The density of states near the Fermi level and distance to the site's neighbours of point defects in crystals that contain niobium from calculation

We calculated the density of states near the Fermi level and distance to the site's neighbours of 8 point defects in crystals that contain niobium with PBEsol, using the unnamed plane-wave code, and collected the results in the table below.

\begin{tabular}{lrrrr}
\hline
crystal & crystal structure & defect & DOS within 0.4 eV of the Fermi level (states/eV per atom) & mean distance to neighbours (Å) \\
\hline
Nb & bcc & Al-doped, cell of 32 atoms & 1.3 & 2.83 \\
Nb3Si & Pm-3n & Ta-doped, cell of 32 atoms & 1.1 & 2.94 \\
Nb4WMo3 & P4/mmm & Cr-doped, cell of 32 atoms & 0.7 & 2.74 \\
Li4TiNb3 & R-3m & Cu-doped, −1\% biaxial strain in the (111) plane, cell of 32 atoms & 0.7 & 2.68 \\
Nb4C3 & R-3m & Si-doped, cell of 28 atoms & 0.4 & 2.40 \\
TiTa2Nb2N5 & C2/m & 5\% O & 0.4 & 2.32 \\
Ta6NbC7 & Immm & 16.7\% Hf & 0.3 & 2.25 \\
Ba2Nb5O9 & P4/mmm & Sb-doped, cell of 32 atoms & 0.2 & 2.27 \\
\hline
\end{tabular}

Crystals with a larger distance to the site's neighbours mostly showed a higher density of states near the Fermi level as well. The tendency did not hold for Ta-doped Nb3Si compared with Al-doped Nb: with a larger distance to the site's neighbours (2.94 Å against 2.83 Å), Ta-doped Nb3Si had a lower density of states near the Fermi level, 1.1 states/eV per atom against 1.3 states/eV per atom. Among these crystals, the distance to the site's neighbours was largest for Ta-doped Nb3Si, with 2.94 Å, and smallest for Ta6NbC7 with 16.7% Hf, with 2.25 Å.